## Data set: net spin moment per atom and density of states near the Fermi level of films with (111) faces

We calculate the net spin moment per atom and density of states near the Fermi level of 11 films with (111) faces with PBE, running FLEUR, and collect the results in this table. A prior relaxation with PBEsol provides the crystal structures for these calculations.

| crystal | crystal structure | film | net moment per atom (μB) | DOS within 0.2 eV of the Fermi level (states/eV per atom) |
|---|---|---|---|---|
| Fe2Co3Si4(111) | – | 9 Å, Fe at the surface | 0.7 | 0.37 |
| Fe3Pt(111) | Cu3Au type | 10.6 Å | 2.1 | 1.23 |
| Ni(111) | – | 10 Å, Ni at the surface | 0.7 | 1.69 |
| Fe3Ni2Mo3(111) | – | 8 Å, Mo at the surface | 0.5 | 1.11 |
| Fe3Ni3Ge2(111) | – | 8 Å, Ni at the surface | 0.9 | 1.07 |
| Fe2Ni3(111) | – | 10 Å, Fe at the surface | 1.4 | 1.34 |
| TiCo3(111) | Cu3Au type | 6.1 Å | 0.7 | 1.09 |
| Fe2Au3(111) | – | 12 Å, Fe at the surface | 1.2 | 1.02 |
| Co2Ni3(111) | – | 10 Å, Co at the surface | 1.1 | 1.27 |
| AlFe3(111) | Cu3Au type | 10.4 Å | 1.6 | 0.96 |
| Co(111) | fcc | 8.0 Å | 1.7 | 0.75 |

We see no clear link between the density of states near the Fermi level and the net spin moment per atom across this table. The table's largest net spin moment per atom belongs to Fe3Pt(111) (2.1 μB), its smallest to Fe3Ni2Mo3(111) (0.5 μB).